# Point defects in crystals that contain antimony: maximum gap near the Fermi level and distance to the site's neighbours

We compute the maximum gap near the Fermi level and distance to the site's neighbours of 12 point defects in crystals that contain antimony with PBE+D3(BJ), using VASP 6.6.1, and collect the results in the table.

| crystal | crystal structure | defect | max. gap near the Fermi level (eV) | mean distance to neighbours (Å) |
|---|---|---|---|---|
| BiSb3Se6 | R3m | 16.7% P | 0.3 | 2.71 |
| Sb2Te3 | R-3m | 12.5% Mg | 0.3 | 2.96 |
| BiSbTeSe2 | R3m | 14.3% As | 0.3 | 3.00 |
| Sb2Se3 | Pnma | 8.33% As | 0.3 | 2.74 |
| BiSb3Te6 | R3m | Cd-doped, cell of 30 atoms | 0.4 | 3.05 |
| Sb2S3 | Pnma | 8.33% P | 0.8 | 2.60 |
| BiSbSe2I2 | Pmn2_1 | As-doped, cell of 24 atoms | 1.1 | 2.77 |
| Sb2SeSI2 | Pmn2_1 | Mg-doped, cell of 24 atoms | 1.4 | 2.59 |
| SbSI | Pnma | Pb-doped, cell of 24 atoms | 1.5 | 2.90 |
| SbSBr | Pnma | Se-doped, cell of 24 atoms | 1.6 | 2.73 |
| SbI3 | R-3 | Pb-doped, −0.5% biaxial strain in the (0001) plane, cell of 32 atoms | 2.1 | 3.17 |
| SbPO4 | P2_1/m | Ge-doped, cell of 24 atoms | 3.5 | 1.77 |

Of all entries, Pb-doped SbI3 has the largest distance to the site's neighbours, at 3.17 Å, and Ge-doped SbPO4 has the smallest, at 1.77 Å. In this table, the distance to the site's neighbours and the maximum gap near the Fermi level show no clear relation.